This memo covers 10 point defects in crystals that contain rubidium. For each one the table gives the maximum atomic spin moment, gap between filled and empty levels and change in volume per atom, calculated with r2SCAN in the unnamed code.

```
crystal      crystal structure                                                               defect  max. spin moment of an atom (μB)  gap between filled and empty levels (eV)  change in volume (%)
Rb2MnCl6                 Fm-3m                                            O-doped, cell of 36 atoms                             3.008                                     0.000                −0.698
Cs2RbF3                   Fmmm  Se-doped, −1.2% biaxial strain in the (110) plane, cell of 30 atoms                             0.722                                     0.942                 2.484
Rb3Cr2Cl9             P6_3/mmc                                           Br-doped, cell of 28 atoms                             2.653                                     2.374                 1.044
RbLaS2                    R-3m                                           As-doped, cell of 28 atoms                             0.506                                     0.453                 1.173
Rb4Ni3Pd3S8                 C2                                           Cr-doped, cell of 36 atoms                             3.224                                     0.718                 1.176
Rb2MnS2                   Ibam                                           Bi-doped, cell of 30 atoms                             4.228                                     0.893                 3.907
Rb3As5O9                  P31m                                           Si-doped, cell of 34 atoms                             0.086                                     2.333                −2.564
RbCa2AsSe                I-4m2                                            P-doped, cell of 25 atoms                             0.455                                     0.000                 0.069
Rb2SnCl6                 Fm-3m                                           Ga-doped, cell of 36 atoms                             0.106                                     0.000                −1.519
Rb5CuSe3                 P-62m                                           Sb-doped, cell of 27 atoms                             0.172                                     0.366                 2.703
```

Comparing gap between filled and empty levels with change in volume per atom across these crystals gives no recognisable trend.